**Crystals of space group P2_1: formation energy, lattice parameter b and mean nearest-neighbour distance**

Listed below are 17 crystals of space group P2_1 together with their formation energy, lattice parameter b and mean nearest-neighbour distance, as obtained from calculations with LDA in SIESTA. Unlike the other columns, the mean atomic mass is derived from the formula alone and not from the calculations.

```
crystal    mean atomic mass (u)  formation energy (eV/atom)   b (Å)  mean nearest-neighbour distance (Å)
Ga3AsPN                    54.8                       -0.45  5.9533                               2.1030
MgCd2Se2S                  73.2                       -0.84  6.8074                               2.4963
CoPdGe2                    77.7                       -0.24  4.7222                               2.3924
WMoGe2                    106.3                       -0.04  4.9245                               2.4784
PdIrGe2                   111.0                       -0.26  4.9060                               2.5663
ZrHfO4                     55.6                       -4.07  5.1696                               2.0624
IrMoGe2                   108.4                       -0.16  4.8295                               2.4704
HfWO4                      71.1                       -3.03  4.9643                               2.0303
HfNbO4                     55.9                       -3.49  5.0423                               2.0462
Mg2SiGeN4                  25.7                       -1.36  5.0512                               1.8469
CoNiGe2                    65.7                       -0.24  4.5892                               2.3718
ZrTiO4                     33.8                       -3.80  5.0385                               1.9812
CoPtGe2                    99.8                       -0.17  4.5474                               2.3893
HfMoO4                     56.4                       -3.06  5.0030                               2.0256
RuMoGe2                    85.6                       -0.19  4.8475                               2.4580
PdRuGe2                    88.2                       -0.33  4.8480                               2.4911
ZrNbO4                     41.4                       -3.52  5.0880                               2.0534
```

The largest lattice parameter b in the table belongs to MgCd2Se2S (6.8074 Å), whereas the smallest lattice parameter b is found for CoPtGe2 (4.5474 Å). The data suggest an inverse link between lattice parameter b and formation energy, in the sense that a lower formation energy is mostly found together with a larger lattice parameter b. A counterexample is provided by MgCd2Se2S and ZrTiO4. The former has the larger lattice parameter b, 6.8074 Å as opposed to 5.0385 Å, but the higher formation energy, -0.84 eV/atom as opposed to -3.80 eV/atom. Taken as a group, the 9 crystals that contain germanium have a mean lattice parameter b of 4.8073 Å, against 5.3833 Å for the rest of the table. A similar lattice parameter b does not imply a similar formation energy. For HfNbO4 and Mg2SiGeN4, the lattice parameter b is 5.0423 Å and 5.0512 Å, respectively, while the formation energy is -3.49 eV/atom and -1.36 eV/atom.